This table lists the c-axis Drude plasma energy, density of states near the Fermi level and volume per atom of 9 crystals that contain tantalum. We calculate all values with PBEsol in the unnamed code.

| crystal | structure | c-axis Drude plasma energy (eV) | DOS within 0.2 eV of the Fermi level (states/eV per atom) | volume per atom (Å³) |
|---|---|---|---|---|
| TaNb | P4/nmm | 8.6 | 1.333 | 17.6 |
| Ta3W | P4/mmm | 7.8 | 1.033 | 17.0 |
| TaNbSi2 | P-6m2 | 5.6 | 0.833 | 20.4 |
| Ta2AlRu | I4/mmm | 5.3 | 0.952 | 15.8 |
| TaAl3Cu2 | P4mm | 4.8 | 0.455 | 14.4 |
| TaNbCN | R3m | 4.7 | 0.295 | 10.8 |
| TaRe | P4/nmm | 4.4 | 0.647 | 16.0 |
| Ta2Si | I4/mcm | 3.9 | 0.556 | 15.8 |
| TaC | P-62m | 3.3 | 0.588 | 11.9 |

As a rule, though not without exceptions, the density of states near the Fermi level is higher where the c-axis Drude plasma energy is higher. TaNbCN and TaC run against this tendency: TaNbCN has the higher c-axis Drude plasma energy (4.7 eV against 3.3 eV), yet its density of states near the Fermi level is lower (0.295 states/eV per atom against 0.588 states/eV per atom). TaC shows the lowest c-axis Drude plasma energy (3.3 eV), while TaNb shows the highest (8.6 eV).